Here we compare 14 crystals of space group Fm-3m in terms of their densities of states near the Fermi level. The values were computed with LDA, using GPAW. Before these calculations, all structures were relaxed with r2SCAN. The mean atomic mass is included for reference. It comes from the formula, not from the calculations.

| crystal | mean atomic mass (u) | DOS within 0.2 eV of the Fermi level (states/eV per atom) |
|---|---|---|
| Ba2ZnWS6 | 72 | 0.240 |
| Au3Pb | 200 | 0.271 |
| HfTiF6 | 43 | 0.703 |
| Cs2MoBr6 | 93 | 0.699 |
| Cs2TeBrF6 | 59 | 0.402 |
| Au7W | 195 | 1.202 |
| CdAu3 | 176 | 0.280 |
| K2HfRuO6 | 45 | 0.498 |
| InSn3 | 118 | 0.559 |
| HfTiBr6 | 88 | 0.668 |
| Ba2AlOsS6 | 68 | 0.776 |
| K2TaRuO6 | 46 | 0.547 |
| Ba2CoMoO6 | 53 | 0.445 |
| Rb3Bi | 116 | 0.038 |

The density of states near the Fermi level is highest for Au7W (1.202 states/eV per atom) and lowest for Rb3Bi (0.038 states/eV per atom). Knowing the mean atomic mass of a crystal here tells us little about its density of states near the Fermi level, since the two do not appear to be related in any clear way. It is instructive to look at InSn3 and Rb3Bi. Their mean atomic mass hardly differs (118 u, 116 u), but the density of states near the Fermi level of InSn3 is 0.559 states/eV per atom and that of Rb3Bi is 0.038 states/eV per atom.